Results for crystals of space group Im-3m, lattice parameter a, maximum zone-centre phonon frequency without LO shift and density of states near the Fermi level

All 7 crystals of space group Im-3m in the table were run with PBEsol in VASP, and the columns give lattice parameter a, maximum zone-centre phonon frequency without LO shift and density of states near the Fermi level.

```
crystal   a (Å)  max. phonon at Γ, no LO shift (cm⁻¹)  DOS within 0.2 eV of the Fermi level (states/eV per atom)
Co3Cu5    5.601                                   290                                                       1.04
NiAu4     5.688                                   289                                                       0.69
Al3Ni4Pt  5.778                                   340                                                       0.51
TiAl3Ni4  5.785                                   353                                                       0.60
Al5Co3    5.800                                   504                                                       0.54
Al3InNi4  5.866                                   316                                                       0.44
Al3Ni4Sn  5.870                                   318                                                       0.34
```

- Of all entries, Co3Cu5 shows the highest density of states near the Fermi level, 1.04 states/eV per atom, and Al3Ni4Sn the lowest, 0.34 states/eV per atom.
- Crystals with a larger lattice parameter a mostly have a lower density of states near the Fermi level, though not in every case.
- TiAl3Ni4 goes against this: its lattice parameter a is larger than that of Al3Ni4Pt (5.785 Å against 5.778 Å), yet its density of states near the Fermi level is higher, 0.60 states/eV per atom against 0.51 states/eV per atom.